## Results for crystals that contain phosphorus: mean nearest-neighbour distance and density

The values of mean nearest-neighbour distance and density shown here for 15 crystals that contain phosphorus were obtained from calculations with PET-MAD-S 1.6+D3(BJ), run in UPET. The mean atomic mass is not a result of the calculations, but follows directly from the chemical formula.

\begin{tabular}{lrrrr}
\hline
crystal & structure & mean atomic mass (u) & mean nearest-neighbour distance (Å) & density (g/cm³) \\
\hline
TaNbP2 & P1 & 83.95 & 2.52 & 8.95 \\
Ga2In2Sb3P & Cm & 95.67 & 2.55 & 5.49 \\
Lu2BeP2S & P-6m2 & 75.49 & 2.35 & 5.48 \\
In4SbAsP2 & P-4m2 & 89.74 & 2.60 & 5.30 \\
In4SbP3 & Amm2 & 84.25 & 2.58 & 5.10 \\
Ga2AsP & P3m1 & 61.34 & 2.38 & 4.81 \\
CdGeP2 & I-42d & 61.75 & 2.38 & 4.63 \\
Al3Ga3Sb2As3P & Cm & 65.78 & 2.44 & 4.56 \\
Ti2AsPCl2 & Pm & 45.42 & 2.44 & 3.71 \\
GaAlP2 & R3m & 39.66 & 2.35 & 3.28 \\
Al3GaAsP3 & Cm & 39.81 & 2.37 & 3.19 \\
Al5InP6 & C222 & 36.30 & 2.37 & 2.87 \\
Al4AsP3 & I2\_12\_12\_1 & 34.47 & 2.37 & 2.75 \\
BeAl2P2S & P-6m2 & 26.16 & 2.23 & 2.37 \\
Li3PS4 & I-42m & 22.50 & 2.18 & 1.97 \\
\hline
\end{tabular}

The mean nearest-neighbour distance ranges from 2.18 Å for Li3PS4 to 2.60 Å for In4SbAsP2. On the whole, mean nearest-neighbour distance and mean atomic mass rise together in this table: where the mean nearest-neighbour distance is larger, the mean atomic mass is mostly higher too. A departure from this pattern is seen for Ti2AsPCl2 and Lu2BeP2S. Their mean nearest-neighbour distances are 2.44 Å and 2.35 Å, so Ti2AsPCl2 has the larger mean nearest-neighbour distance, but the mean atomic masses are 45.42 u and 75.49 u, so the mean atomic mass of Ti2AsPCl2 is lower.